**Crystals of space group R3m that contain nitrogen: calculated transverse speed of sound and shear modulus**

We calculated the transverse speed of sound and shear modulus of 9 crystals of space group R3m that contain nitrogen with SevenNet-0 as implemented in SevenNet, and the table that follows reports the values obtained. The mean atomic mass listed for each crystal follows from its formula alone and does not come from the calculations.

| crystal | transverse speed of sound (km/s) | mean atomic mass (u) | shear modulus (GPa) |
|---|---|---|---|
| YSc2Al2N5 | 4.079 | 30.28 | 76.34 |
| Sc3GaInN5 | 3.460 | 38.94 | 68.11 |
| Al5AsP2N2 | 3.334 | 29.98 | 33.27 |
| B2PN | 4.958 | 16.65 | 77.67 |
| ZrVCN | 3.056 | 42.05 | 60.57 |
| Ga4InN5 | 3.462 | 46.37 | 73.53 |
| TiNb3CN3 | 3.463 | 47.58 | 87.17 |
| SiGe4SnN8 | 4.328 | 39.24 | 116.17 |
| ZnGeN2 | 3.386 | 41.51 | 66.13 |

Within the table, B2PN has the highest transverse speed of sound, at 4.958 km/s, while ZrVCN has the lowest, at 3.056 km/s. A general tendency emerges from the data, in that a higher shear modulus is usually found in crystals with a higher transverse speed of sound. An exception to the trend appears when YSc2Al2N5 is compared with TiNb3CN3. The transverse speed of sound of YSc2Al2N5, 4.079 km/s, is higher than that of TiNb3CN3, 3.463 km/s, and still its shear modulus is lower, 76.34 GPa against 87.17 GPa.